## Cadmium vacancies: outward shift of the neighbours and maximum shift of a host atom

The table lists the calculated outward shift of the neighbours and maximum shift of a host atom of 6 cadmium vacancies, obtained with LDA in Quantum ESPRESSO.

| crystal | crystal structure | defect | mean outward shift of neighbours (Å) | max. shift of a host atom (Å) |
|---|---|---|---|---|
| CdHgSeS | P3m1 | Cd vacancy, cell of 35 atoms | -0.17 | 0.329 |
| Cd4Te3Se | R3m | Cd vacancy (site 1 of 2), −3% biaxial strain in the (111) plane, cell of 31 atoms | -0.35 | 0.402 |
| MgZn3Cd2O6 | P3m1 | Cd vacancy (site 2 of 2), cell of 35 atoms | 0.01 | 0.207 |
| CaCdSn | P-62m | Cd vacancy, cell of 26 atoms | -0.05 | 0.182 |
| Cd6TeSe2S3 | Cm | Cd vacancy (site 5 of 6), cell of 35 atoms | -0.10 | 0.241 |
| Al2CdS4 | spinel | Cd vacancy, cell of 27 atoms | -0.05 | 0.070 |

Among these crystals the outward shift of the neighbours is largest for the Cd vacancy in MgZn3Cd2O6 (0.01 Å) and smallest for the Cd vacancy in Cd4Te3Se (-0.35 Å). Crystals with a larger outward shift of the neighbours generally have a smaller maximum shift of a host atom. The Cd vacancy in MgZn3Cd2O6 departs from this: its outward shift of the neighbours is larger than that of the Cd vacancy in Al2CdS4 (0.01 Å against -0.05 Å), yet its maximum shift of a host atom is larger (0.207 Å against 0.070 Å).